**On the Fermi velocity and density of states near the Fermi level of crystals that contain silver**

Calculations with PBE in PySCF 2.15.1 yield the Fermi velocity and density of states near the Fermi level of 13 crystals that contain silver, which the table collects. Before these calculations, the structures were relaxed with PBEsol. The column of mean atomic mass follows from the chemical formula and was not calculated.

```
crystal     structure  mean Fermi velocity (×10⁵ m/s)  mean atomic mass (u)  DOS within 0.2 eV of the Fermi level (states/eV per atom)
ZnAg        CsCl type                           14.34                 86.62                                                      0.237
TbGaAg2       Heusler                            7.07                111.10                                                      0.327
Al3Ag      Cu3Au type                           13.13                 47.20                                                      0.336
Al3Ag            Cmmm                           11.67                 47.20                                                      0.348
AlCuAg   half-Heusler                           11.59                 66.13                                                      0.377
Hf2Ag          I4/mmm                            4.64                154.95                                                      0.414
AgAu2Sn         P-6m2                            8.17                155.13                                                      0.491
Al2CoAg       Heusler                            5.28                 55.19                                                      0.567
AgPt3      Cu3Au type                            4.30                173.28                                                      0.907
NbAg           P4/mmm                            5.49                100.39                                                      0.931
AgRh3          P4/mmm                            4.01                104.15                                                      1.003
AgRu3          P4/mmm                            3.74                102.77                                                      1.262
TmInAg2       Heusler                            1.01                124.87                                                      3.302
```

No crystal here exceeds TmInAg2 in density of states near the Fermi level, and none falls below ZnAg. A higher density of states near the Fermi level is, for the most part, accompanied by a lower Fermi velocity. Al3Ag (Cmmm) and TbGaAg2 go against this tendency: Al3Ag (Cmmm) has the higher density of states near the Fermi level of the two (0.348 states/eV per atom against 0.327 states/eV per atom), yet its Fermi velocity, 11.67 ×10⁵ m/s, is higher than that of TbGaAg2, 7.07 ×10⁵ m/s.